Point defects in crystals that contain manganese compared by maximum shift of a host atom and outward shift of the neighbours

Using SevenNet at the SevenNet-0 level, we have calculated the maximum shift of a host atom and outward shift of the neighbours of 17 point defects in crystals that contain manganese, and the table below sets them side by side.

```
crystal     crystal structure                                                 defect  max. shift of a host atom (Å)  mean outward shift of neighbours (Å)
MgMnS2                     Cm                           Mg vacancy, cell of 31 atoms                           1.02                                   0.1
MnBe4Ru                P6_3mc                           Ru vacancy, cell of 35 atoms                           0.05                                   0.0
MgMnTe2                  P3m1      Mn-on-Mg antisite (site 3 of 3), cell of 36 atoms                           0.06                                   0.0
Mn2As                  P4/nmm            Mn vacancy (13-fold site), cell of 23 atoms                           0.17                                   0.0
MnPt8                  I4/mmm  Pt vacancy (next to 2 Mn and 10 Pt), cell of 26 atoms                           0.10                                  -0.1
Mn3O4                I4_1/amd             Mn vacancy (site 1 of 2), cell of 27 atoms                           0.38                                   0.2
CaMn2Te3                P-3m1                           Ca vacancy, cell of 23 atoms                           0.03                                   0.0
MnAlO3                    P-1              O vacancy (site 3 of 3), cell of 29 atoms                           0.34                                   0.1
Ti2MnCdO6                  Pc             Ti vacancy (site 2 of 2), cell of 39 atoms                           0.66                                   0.3
Ti2MnCo               Heusler                    Ti-on-Mn antisite, cell of 32 atoms                           0.12                                   0.1
MnIn2FeO6               P-6m2             O vacancy (next to 3 Fe), cell of 29 atoms                           0.18                                   0.2
MnSnO3                    R-3                            O vacancy, cell of 39 atoms                           0.25                                   0.0
Mn2NiAuSb2                R3m                    Au-on-Ni antisite, cell of 24 atoms                           0.72                                   0.2
MnPtSb           half-Heusler                    Pt-on-Sb antisite, cell of 24 atoms                           0.18                                   0.0
MnCrO4                   Cmmm                           Cr vacancy, cell of 23 atoms                           0.17                                   0.1
Mn3NiF8                  P2/m             Mn vacancy (site 2 of 2), cell of 23 atoms                           0.32                                   0.2
MnFe3F8                  Cmmm      Mn-on-Fe antisite (site 1 of 2), cell of 24 atoms                           0.05                                   0.0
```

The maximum shift of a host atom ranges from 0.03 Å for the Ca vacancy in CaMn2Te3 up to 1.02 Å for the Mg vacancy in MgMnS2. In most cases, a crystal with a larger maximum shift of a host atom also has a larger outward shift of the neighbours, though this should be read as a tendency rather than a strict rule. The O vacancy in MnSnO3 is one case that doesn't fit. Its maximum shift of a host atom of 0.25 Å is larger than the 0.12 Å of the Ti-on-Mn antisite in Ti2MnCo. Its outward shift of the neighbours of 0.0 Å is smaller than the 0.1 Å of the Ti-on-Mn antisite in Ti2MnCo. We see the same kind of departure in the Mg vacancy in MgMnS2 and the O vacancy in MnIn2FeO6. Of the two, the Mg vacancy in MgMnS2 has the larger maximum shift of a host atom, with 1.02 Å against 0.18 Å for the O vacancy in MnIn2FeO6, and yet the outward shift of the neighbours of the Mg vacancy in MgMnS2, 0.1 Å, is smaller than that of the O vacancy in MnIn2FeO6, 0.2 Å.